revTPSS calculations in VASP give the minimum direct gaps of the 10 crystals that contain oxygen listed here. The structures were relaxed beforehand with PBEsol. The mean atomic mass follows directly from each formula. Such calculations leave open whether all of these crystals can be made. Several exist only on paper.

```
crystal,mean atomic mass (u),minimum direct gap (eV)
CaLi2SiO4 (P3_121),18.25,5.2
Al3GaO6 (R3),24.67,5.1
TiO2 (Pbcn),26.62,2.8
TiO2 (P4_2/mnm),26.62,2.0
ZrSi2SnO8 (Immm),32.84,2.6
Zn4Ga2O7 (P6_3/mmc),39.46,0.9
MoPbO4 (I4_1/a),61.19,2.8
HfWO5 (Pmc2_1),63.19,0.9
NbSn2BiO6 (Pmm2),63.53,1.8
TiSnPb2O6 (P4mm),67.70,2.2
```

Crystals with a larger minimum direct gap mostly have a lower mean atomic mass. Exceptions exist. For MoPbO4, the minimum direct gap is 2.8 eV and the mean atomic mass 61.19 u, for TiO2 (P4_2/mnm) they are 2.0 eV and 26.62 u, so the minimum direct gap of MoPbO4 is larger while its mean atomic mass is higher. TiSnPb2O6 and Zn4Ga2O7 also run against the tendency, since the minimum direct gap is larger for TiSnPb2O6 (2.2 eV against 0.9 eV) but the mean atomic mass of TiSnPb2O6 (67.70 u) is higher than that of Zn4Ga2O7 (39.46 u).